Using PBEsol+DMFT in w2dynamics 1.1.5 on the bands of Quantum ESPRESSO 7.5, we calculated the maximum lasting d-shell moment, band gap and maximum instantaneous d-shell moment of 11 crystals of three elements, and the results are collected in the table below. Before any of these values were calculated, the structures were relaxed using HSE06. The DMFT results are for the paramagnetic state at 600 K. The figure for mean atomic mass is no product of the calculations: the formula fixes it.

```
crystal,max. lasting moment of a d shell (μB),mean atomic mass (u),band gap (eV),max. instantaneous moment of a d shell (μB)
MnSnO3 (R-3),4.9,44.33,2.9,4.9
Mn3CdTe4 (P-43m),4.8,98.45,1.7,4.8
SrCrO2 (P4/mmm),3.8,42.90,2.1,3.9
Li3VTe4 (P-43m),0.0,72.77,0.9,1.8
NbCoGe (half-Heusler),0.0,74.82,1.0,1.7
TiPtGe (half-Heusler),0.0,105.19,0.9,1.6
LiVO3 (R-3),0.0,21.18,3.3,1.5
TiGeO4 (I-4),0.0,30.75,6.0,1.2
Zr3TiO8 (I-42m),0.0,37.46,4.8,1.2
MgTi2O5 (Cmcm),0.0,25.00,4.2,1.2
RhSbSe (P2_13),0.0,101.21,0.9,1.2
```

Those 6 crystals that contain oxygen come out at 3.9 eV for the mean band gap, and the remaining crystals at 1.1 eV. On the whole, crystals with a higher mean atomic mass have a smaller band gap, though the rule is not strict. One pair that breaks the pattern is Mn3CdTe4 and Li3VTe4. Although Mn3CdTe4 has a higher mean atomic mass (98.45 u, compared with 72.77 u for Li3VTe4), its band gap is larger (1.7 eV, compared with 0.9 eV).